# Minimum direct gaps, computed for crystals of space group P3m1

Listed here are 13 crystals of space group P3m1 with their minimum direct gaps. The values come from calculations with WC, run in Quantum ESPRESSO. Structural relaxation preceded these calculations and was done with r2SCAN. Only the formula is needed for the mean atomic mass, which is therefore not a result of the calculations.

```
crystal     mean atomic mass (u)  minimum direct gap (eV)
BePb2SeS2                     94                     1.24
Cd5HgS6                       80                     0.50
Cd2HgS3                       87                     0.21
BaTiS3                        56                     0.81
ZnCd5Se3S3                    80                     0.52
Ca3SiSe                       45                     0.77
ZnCdTe2                      108                     0.60
BeCd2SeS2                     63                     0.77
SrAlSnH                       59                     1.22
BaTiTe3                      114                     0.36
SrAlGeH                       47                     1.30
GaAlAs2                       62                     0.66
GaAlP2                        40                     1.50
```

Crystals with a larger minimum direct gap tend to have a lower mean atomic mass. BePb2SeS2 runs against this tendency: its minimum direct gap of 1.24 eV is larger than that of GaAlAs2 (0.66 eV), yet its mean atomic mass, 94 u, is higher than the 62 u of GaAlAs2.

A further exception is SrAlSnH: its minimum direct gap of 1.22 eV is larger than the 0.77 eV of Ca3SiSe, yet its mean atomic mass of 59 u is higher than that of Ca3SiSe (45 u). A mean minimum direct gap of 1.17 eV holds for the 4 crystals that contain aluminium. For the remaining crystals it is 0.64 eV. Such calculations leave open whether every crystal here can be made. Several are known only on paper.